**Lead vacancies and their defect formation energy, maximum shift of a host atom, outward shift of the neighbours and maximum gap near the Fermi level**

This section reports the defect formation energy, maximum shift of a host atom, outward shift of the neighbours and maximum gap near the Fermi level of 7 lead vacancies. The values were computed at the PBEsol level using VASP.

| crystal | crystal structure | defect | defect formation energy (eV) | max. shift of a host atom (Å) | mean outward shift of neighbours (Å) | max. gap near the Fermi level (eV) |
|---|---|---|---|---|---|---|
| ZrTiPb2O6 | Amm2 | Pb vacancy, cell of 29 atoms | 3.860 | 0.736 | 0.2 | 1.57 |
| MoPbO4 | I4_1/a | Pb vacancy, cell of 23 atoms | 5.157 | 0.690 | 0.2 | 1.76 |
| NbAlPb2O6 | P4/mmm | Pb vacancy, cell of 29 atoms | 4.154 | 0.481 | 0.0 | 1.15 |
| PbSnS2 | Amm2 | Pb vacancy, cell of 23 atoms | 1.950 | 0.299 | 0.1 | 0.63 |
| Pb2TeSe | Cm | Pb vacancy (site 6 of 6), cell of 23 atoms | 2.063 | 0.278 | 0.0 | 0.53 |
| SnPb4TeSe4 | R3m | Pb vacancy (site 1 of 4), cell of 29 atoms | 1.662 | 0.203 | 0.0 | 0.35 |
| SnPb4Te3Se2 | R3m | Pb vacancy (site 2 of 4), cell of 29 atoms | 1.769 | 0.192 | 0.1 | 0.63 |

The maximum gap near the Fermi level ranges from 0.35 eV for the Pb vacancy in SnPb4TeSe4 to 1.76 eV for the Pb vacancy in MoPbO4. The table shows a tendency for the defect formation energy to grow as the maximum gap near the Fermi level grows. The Pb vacancy in SnPb4Te3Se2 and the Pb vacancy in Pb2TeSe run against this tendency. The Pb vacancy in SnPb4Te3Se2 has the larger maximum gap near the Fermi level (0.63 eV against 0.53 eV), yet its defect formation energy is lower (1.769 eV against 2.063 eV). Averaged over the 3 crystals that contain oxygen, the maximum gap near the Fermi level is 1.49 eV. The remaining crystals average 0.54 eV. The defect energies are for neutral defects. They refer to atoms exchanged with the pure elements.